The table lists the mean nearest-neighbour distance and density of 16 crystals that contain oxygen, calculated with PBEsol+D3 in GPAW. Unlike the other columns, the mean atomic mass comes from the formula, not from the calculations.

```
crystal           structure  mean nearest-neighbour distance (Å)  mean atomic mass (u)  density (g/cm³)
Al2O3                  R-3c                                 1.86                 20.39             3.95
Al3InO6                  R3                                 1.90                 29.18             5.13
CaLi2GeO4             I-42m                                 1.90                 23.82             3.69
CuO                P4_2/mmc                                 1.93                 39.77             6.20
Na2GeO3              Cmc2_1                                 1.93                 27.77             3.35
GaO                  I4/mmm                                 2.02                 42.86             5.14
LaAlO3     cubic perovskite                                 2.04                 42.78             6.66
SnO2                 rutile                                 2.05                 50.24             6.95
PbGeO3     cubic perovskite                                 2.07                 65.57             9.67
CaCdSn2O6                R3                                 2.09                 48.59             6.21
CeGaO3     cubic perovskite                                 2.09                 51.57             7.42
MgO               rock salt                                 2.10                 20.15             3.64
ZnO               rock salt                                 2.12                 40.69             7.08
La2O3                 P-3m1                                 2.41                 65.16             6.87
Ca3GeO                Pm-3m                                 2.52                 41.77             3.46
Ba3GeO                Pm-3m                                 2.87                100.12             5.57
```

At the top of the density scale stands PbGeO3 with 9.67 g/cm³, at the bottom Na2GeO3 with 3.35 g/cm³. Crystals with a higher density tend to have a higher mean atomic mass as well.

Compared with Ba3GeO, ZnO has a higher density (7.08 g/cm³ against 5.57 g/cm³) but a lower mean atomic mass (40.69 u against 100.12 u), contrary to the trend. Ba3GeO is less dense than ZnO despite its heavier atoms, because those atoms take up more room, with a volume per atom of 29.838 Å³ against 9.550 Å³. Since density is mean atomic mass divided by volume per atom, this accounts for the difference.